Table of band gaps for crystals of space group C2/m

This table contains band gaps of 6 crystals of space group C2/m, computed at the vdW-DF level with SIESTA 5.4.2. Before these calculations, the structures were relaxed with PBE+D3(BJ). Unlike the other columns, the mean atomic mass follows from the formula alone.

| crystal | band gap (eV) | mean atomic mass (u) |
|---|---|---|
| ZnSiO3 | 3.45 | 28.3 |
| CdSiO3 | 2.33 | 37.7 |
| HgSiO3 | 1.03 | 55.3 |
| TaWSe4 | 0.00 | 113.4 |
| VPt2Te2Se4 | 0.00 | 112.5 |
| Hf2VSe6 | 0.00 | 98.0 |

The band gap decreases steadily down the group in the series ZnSiO3 3.45 eV, CdSiO3 2.33 eV, HgSiO3 1.03 eV, in which only one element is varied. Crystals with a larger band gap mostly have a lower mean atomic mass.